Below are lattice parameter a, elastic constant C44, maximum zone-centre phonon frequency without LO shift and minimum optical phonon frequency of 12 crystals with the Heusler structure, all computed with PET-OMat-S using UPET 0.3.1.

\begin{tabular}{lrrrr}
\hline
crystal & a (Å) & C44 (GPa) & max. phonon at Γ, no LO shift (cm⁻¹) & min. optical phonon at Γ (cm⁻¹) \\
\hline
Li2GdIn & 6.918 & 37 & 335.4 & 100 \\
AlCo2Mo & 5.885 & 109 & 308.5 & 185 \\
VCo2Si & 5.672 & 121 & 305.5 & 193 \\
Al2NiPt & 5.995 & 89 & 305.2 & 112 \\
AlNi2Mo & 5.905 & 86 & 294.2 & 123 \\
CoNi2Sn & 5.943 & 76 & 215.0 & 133 \\
Co2MoGe & 5.882 & 53 & 189.7 & 103 \\
FeNi2Sb & 6.002 & 43 & 187.3 & 121 \\
TaAgIr2 & 6.351 & 135 & 186.9 & 129 \\
CuAgPt2 & 6.253 & 66 & 185.8 & 96 \\
LiSnPb2 & 7.620 & 8 & 155.7 & 56 \\
Sr2LaIn & 8.491 & 15 & 95.0 & 38 \\
\hline
\end{tabular}

TaAgIr2 shows the highest elastic constant C44 here (135 GPa), while LiSnPb2 shows the lowest (8 GPa). Where the elastic constant C44 is higher, the minimum optical phonon frequency is usually higher too. An exception: Al2NiPt has the higher elastic constant C44 (89 GPa against 76 GPa for CoNi2Sn) but a lower minimum optical phonon frequency (112 cm⁻¹ against 133 cm⁻¹).